The table below lists the layer spacing and energy above the bulk of 10 sheets that contain oxygen, calculated at the SevenNet-0+D3(BJ) level with SevenNet.

| crystal | form | layer spacing (Å) | energy above the bulk (J/m²) |
|---|---|---|---|
| H3OF | 2 layers | 3.153 | 0.23 |
| V2O5 | 2 layers | 4.448 | 0.41 |
| CaCdH4O4 | 3 layers | 4.677 | 0.42 |
| MgH2O2 | 3 layers | 4.710 | 0.51 |
| CaH2O2 | 2 layers | 4.723 | 0.49 |
| AlHO2 | 5 layers | 5.941 | 1.19 |
| BiClO | 2 layers | 7.411 | 0.42 |
| Bi2BrClO2 | 2 layers | 7.805 | 0.38 |
| LaBiI2O2 | 3 layers | 9.143 | 0.33 |
| Mg4H2O5 | 2 layers | 11.990 | 0.58 |

The layer spacing ranges from 3.153 Å for H3OF to 11.990 Å for Mg4H2O5. Within this table, the energy above the bulk and the layer spacing show no clear relation to each other. The 3 crystals that contain bismuth have a mean layer spacing of 8.120 Å, while the remaining ones average 5.663 Å.